We ran PBEsol calculations in VASP for 14 crystals that contain tungsten, and the table shows the resulting formation energy, volume per atom and density of states near the Fermi level.

| crystal | structure | formation energy (eV/atom) | volume per atom (Å³) | DOS within 0.2 eV of the Fermi level (states/eV per atom) |
|---|---|---|---|---|
| RuW3 | Pm-3n | 0.09 | 15.28 | 1.035 |
| Nb2W | Fmmm | −0.03 | 16.77 | 0.895 |
| Li3WCl6 | Fm-3m | −1.06 | 21.94 | 0.874 |
| PtRu2W | Amm2 | −0.08 | 14.33 | 0.778 |
| ReW3 | P4/mmm | 0.04 | 15.44 | 0.634 |
| W3Mo4 | C2/m | 0.00 | 15.51 | 0.565 |
| WP2 | I4/mcm | −0.21 | 14.31 | 0.545 |
| TaWMo | Amm2 | −0.12 | 16.13 | 0.461 |
| Ta3W3C2N | P3 | −0.48 | 12.82 | 0.391 |
| ZrTa3WC5 | Cm | −0.58 | 11.10 | 0.326 |
| NbVW2Si5 | Cm | −0.35 | 13.84 | 0.325 |
| TaWMo2C4 | P-6m2 | −0.07 | 12.10 | 0.294 |
| TiW2Si5Ge | I4mm | −0.44 | 13.77 | 0.235 |
| TcWO6 | P4/mmm | −1.83 | 13.36 | 0.189 |

- Of all entries, TcWO6 has the lowest density of states near the Fermi level and RuW3 the highest, at 0.189 states/eV per atom and 1.035 states/eV per atom respectively.
- Looking at density of states near the Fermi level and volume per atom side by side, most crystals with a higher density of states near the Fermi level also show a larger volume per atom.
- An example that goes the other way: the density of states near the Fermi level of PtRu2W (0.778 states/eV per atom) is higher than that of TaWMo (0.461 states/eV per atom), and still PtRu2W has a smaller volume per atom, 14.33 Å³ compared with 16.13 Å³.